**Minimum direct gaps of crystals that contain lithium: calculated values**

Scope: 7 crystals that contain lithium. Quantities: minimum direct gaps. Method: HSE06@PBE, run in GPAW. The crystal structures were relaxed beforehand with a different method, r2SCAN. Unlike the other columns, the mean atomic mass is fixed by the formula alone.

| crystal | structure | minimum direct gap (eV) | mean atomic mass (u) |
|---|---|---|---|
| LiPTeO6 | Imma | 3.8 | 29.1 |
| NaLiTa2S6 | Amm2 | 2.7 | 58.4 |
| LiWBiO6 | Imma | 2.9 | 55.1 |
| Li3Al2GaO6 | C2/m | 7.4 | 20.0 |
| LiAsF6 | R-3 | 8.2 | 24.5 |
| LiAsSe2 | C2/m | 0.7 | 60.0 |
| Cs2LiYCl6 | Fm-3m | 6.5 | 57.4 |

The minimum direct gap is largest for LiAsF6, at 8.2 eV, and smallest for LiAsSe2, at 0.7 eV. The minimum direct gap and the mean atomic mass tend to move in opposite directions. Where the minimum direct gap is larger, the mean atomic mass is mostly lower. One exception is LiAsF6 against Li3Al2GaO6: LiAsF6 has the larger minimum direct gap (8.2 eV against 7.4 eV), yet its mean atomic mass is higher (24.5 u against 20.0 u).

Caveat: these results do not establish that every crystal here can be made. Some exist only on paper.